Calculated values of the surface energy and mean nearest-neighbour distance are reported here for 11 films that contain zinc. All calculations used PBEsol as implemented in the unnamed code.

```json
[
  {"crystal": "ZnAlIr4B4(110)", "crystal structure": "C2/m", "film": "5.7 Å", "surface energy (J/m²)": 2.576, "mean nearest-neighbour distance (Å)": 2.13},
  {"crystal": "Ti2ZnSn(110)", "crystal structure": "Pmmm", "film": "7.1 Å", "surface energy (J/m²)": 1.410, "mean nearest-neighbour distance (Å)": 2.76},
  {"crystal": "Zn2Al7(10-10)", "crystal structure": "P-31m", "film": "16.9 Å", "surface energy (J/m²)": 1.040, "mean nearest-neighbour distance (Å)": 2.74},
  {"crystal": "ZnO(110)", "crystal structure": "P4_2/mnm", "film": "5.9 Å", "surface energy (J/m²)": 0.964, "mean nearest-neighbour distance (Å)": 1.87},
  {"crystal": "Mg3ZnO4(110)", "crystal structure": "P4/mmm", "film": "8.5 Å", "surface energy (J/m²)": 0.935, "mean nearest-neighbour distance (Å)": 2.10},
  {"crystal": "Zn2GeSnAs4(100)", "crystal structure": "I-4", "film": "14.4 Å", "surface energy (J/m²)": 0.829, "mean nearest-neighbour distance (Å)": 2.45},
  {"crystal": "Mg2ZnSi2(001)", "crystal structure": "P2/c", "film": "13.3 Å", "surface energy (J/m²)": 0.828, "mean nearest-neighbour distance (Å)": 2.56},
  {"crystal": "BaZn2P2(100)", "crystal structure": "I4/mmm", "film": "4.0 Å", "surface energy (J/m²)": 0.719, "mean nearest-neighbour distance (Å)": 2.45},
  {"crystal": "Zn4BeTe2Se3(100)", "crystal structure": "Imm2", "film": "6.1 Å", "surface energy (J/m²)": 0.402, "mean nearest-neighbour distance (Å)": 2.40},
  {"crystal": "ZnCN2(110)", "crystal structure": "I-42d", "film": "6.2 Å", "surface energy (J/m²)": 0.339, "mean nearest-neighbour distance (Å)": 1.39},
  {"crystal": "ZnTe(110)", "crystal structure": "zinc blende", "film": "13.0 Å", "surface energy (J/m²)": 0.335, "mean nearest-neighbour distance (Å)": 2.59}
]
```

For these crystals, surface energy and mean nearest-neighbour distance vary largely independently of one another. With surface energy values of 0.339 J/m² and 0.335 J/m², ZnCN2(110) and ZnTe(110) are close in this respect. Their mean nearest-neighbour distance, however, is 1.39 Å and 2.59 Å respectively. Of all entries, the mean nearest-neighbour distance is largest for Ti2ZnSn(110), at 2.76 Å, and smallest for ZnCN2(110), at 1.39 Å.